**Formation energy, volume per atom and band gap for crystals that contain oxygen**

The following 11 crystals that contain oxygen are listed with their formation energy, volume per atom and band gap, as calculated in VASP 6.6.1 with BLYP.

\begin{tabular}{lrrr}
\hline
crystal & formation energy (eV/atom) & volume per atom (Å³) & band gap (eV) \\
\hline
SiO2 (fluorite) & -1.4591 & 8.23 & 1.525 \\
SiO2 (rutile) & -2.5701 & 8.24 & 4.814 \\
AlGaO3 (Cc) & -2.5315 & 13.60 & 2.963 \\
SiO2 (P3\_221) & -2.8828 & 13.91 & 5.577 \\
SiO2 (P6\_222) & -2.8825 & 14.21 & 5.496 \\
ScAlO3 (Cc) & -3.4539 & 15.12 & 4.143 \\
YAlO3 (Cc) & -3.4813 & 15.62 & 3.760 \\
AlInO3 (Cc) & -2.3825 & 15.88 & 2.111 \\
SiO2 (C222\_1) & -2.8983 & 16.36 & 5.431 \\
Sr2Ti2P2OF2 (I4/mmm) & -2.5055 & 18.06 & 0.000 \\
Sr2Ti2Sb2OF2 (I4/mmm) & -2.3237 & 20.98 & 0.000 \\
\hline
\end{tabular}

Of the crystals listed, SiO2 (fluorite) has the highest formation energy and YAlO3 the lowest. As a tendency, formation energy is lower in crystals whose band gap is larger. The tendency does not hold for SiO2 (P6_222) and YAlO3. Although the band gap of SiO2 (P6_222) (5.496 eV) is larger than that of YAlO3 (3.760 eV), its formation energy (-2.8825 eV/atom) is higher than that of YAlO3 (-3.4813 eV/atom). SiO2 (P3_221) and ScAlO3 form another exception: SiO2 (P3_221) has the larger band gap (5.577 eV against 4.143 eV), yet its formation energy is higher (-2.8828 eV/atom against -3.4539 eV/atom).

BLYP usually gives band gaps below measured values.